### Computed density of states near the Fermi level, work function and net spin moment per atom of selected films with (111) faces

This entry collects calculated values of the density of states near the Fermi level, work function and net spin moment per atom for 9 films with (111) faces. All calculations were carried out in SIESTA at the PBE level. All structures used here were previously relaxed with PBEsol.

| crystal | crystal structure | film | DOS within 0.2 eV of the Fermi level (states/eV per atom) | work function (eV) | net moment per atom (μB) |
|---|---|---|---|---|---|
| Fe(111) | bcc | 4.0 Å | 1.0 | 3.55 | 2.692 |
| TiCo3(111) | Cu3Au type | 10.2 Å | 1.2 | 4.44 | 0.692 |
| Fe3Ni(111) | Cu3Au type | 4.0 Å | 1.1 | 4.59 | 2.188 |
| GaFe3(111) | Cu3Au type | 8.3 Å | 0.9 | 4.59 | 1.798 |
| Fe3Pt(111) | Cu3Au type | 4.2 Å | 1.2 | 4.71 | 2.273 |
| Co3Mo(111) | Cu3Au type | 4.1 Å | 1.3 | 4.76 | 0.539 |
| MnPt3(111) | – | 9 Å, Mn at the surface | 0.9 | 5.06 | 1.103 |
| MnPt6Mo(111) | – | 9 Å, Mo at the surface | 0.8 | 5.30 | 0.610 |
| Cs2IrCl6(111) | Fm-3m | 11.7 Å | 0.8 | 5.52 | 0.111 |

Taken as a whole, the data suggest that a larger work function is usually accompanied by a smaller net spin moment per atom. One departure from this pattern concerns Fe3Pt(111) and TiCo3(111). The work function of Fe3Pt(111) is larger (4.71 eV against 4.44 eV), while its net spin moment per atom is larger (2.273 μB against 0.692 μB). With 2.692 μB, Fe(111) shows the largest net spin moment per atom of the set, while Cs2IrCl6(111), with 0.111 μB, shows the smallest.